## Table of volumes per atom: crystals of space group Fm-3m that contain chlorine

For this sheet I ran MACE-MPA-0 calculations in MACE on 12 crystals of space group Fm-3m that contain chlorine. The table gives the resulting volumes per atom. The mean atomic mass is not a result of my calculations. It follows directly from the formula.

\begin{tabular}{lrr}
\hline
crystal & mean atomic mass (u) & volume per atom (Å³) \\
\hline
NaTlCl3 & 66.74 & 34.508 \\
K2CuSbCl6 & 47.62 & 28.053 \\
K2CuPbCl6 & 56.16 & 28.762 \\
Cs2PtCl6 & 74.84 & 34.002 \\
Tl2SnCl6 & 82.24 & 29.708 \\
Cs2MoCl6 & 63.83 & 34.831 \\
Cs2LiYCl6 & 57.44 & 30.217 \\
Rb2TiCl6 & 47.94 & 30.209 \\
Li6CdCl8 & 29.18 & 19.084 \\
Li6HgCl8 & 35.06 & 19.295 \\
Li6ZnCl8 & 26.04 & 18.510 \\
Cs2PbCl6 & 76.19 & 36.424 \\
\hline
\end{tabular}

Crystals with a larger volume per atom mostly have a higher mean atomic mass as well. One counterexample is Cs2MoCl6 compared with Tl2SnCl6. Its volume per atom is larger (34.831 Å³ versus 29.708 Å³), while its mean atomic mass is lower (63.83 u versus 82.24 u).

In this table Cs2PbCl6 has the largest volume per atom, 36.424 Å³, and Li6ZnCl8 the smallest, 18.510 Å³. Although Tl2SnCl6 and Cs2LiYCl6 have nearly equal volumes per atom, 29.708 Å³ and 30.217 Å³, their mean atomic masses of 82.24 u and 57.44 u are clearly different.